This memo reports the density of states near the Fermi level and volume per atom of 7 crystals that contain titanium. All values were calculated with r2SCAN+rVV10 using VASP.

| crystal | DOS within 0.2 eV of the Fermi level (states/eV per atom) | volume per atom (Å³) |
|---|---|---|
| NaTiO3 (P4mm) | 0.60 | 12.79 |
| Ti3TaSi4 (Pmmm) | 0.54 | 14.69 |
| TiIr (CsCl type) | 1.70 | 14.89 |
| TiPt3Si4 (Pm) | 0.50 | 15.21 |
| TiNbSi2 (Heusler) | 0.95 | 15.23 |
| TiSe2 (P6_3mc) | 0.27 | 22.46 |
| TiWN2 (R-3m) | 0.50 | 9.75 |

Within this set of crystals, the density of states near the Fermi level shows no evident dependence on the volume per atom. At 22.46 Å³, the volume per atom of TiSe2 is the largest in this set. That of TiWN2, at 9.75 Å³, is the smallest.